The table below lists the calculated density, formation energy and mean nearest-neighbour distance of 7 crystals of four elements. All values were obtained with PBEsol in VASP 6.6.1.

```
crystal             density (g/cm³)  formation energy (eV/atom)  mean nearest-neighbour distance (Å)
Li2WGeS6 (R3)                 4.085                       -0.62                               2.3227
Rb2Au2I3Cl3 (P1)              5.073                       -0.95                               2.6193
Li4Co3NiO8 (R-3m)             5.089                       -1.53                               1.9534
BaNiPdAs2 (P2_1/m)            7.325                       -0.71                               2.5862
HgSnPbS3 (P3m1)               7.444                       -0.35                               2.8237
Ba2GePbO6 (P4/mmm)            7.841                       -2.03                               2.1474
Hf2TiMoO8 (P-4m2)             8.520                       -2.97                               2.0268
```

Broadly speaking, mean nearest-neighbour distance and formation energy increase together in this table. One departure from the rule concerns Rb2Au2I3Cl3 and Li2WGeS6. Although Rb2Au2I3Cl3 has the larger mean nearest-neighbour distance (2.6193 Å, compared with 2.3227 Å), its formation energy of -0.95 eV/atom is lower than the -0.62 eV/atom of Li2WGeS6.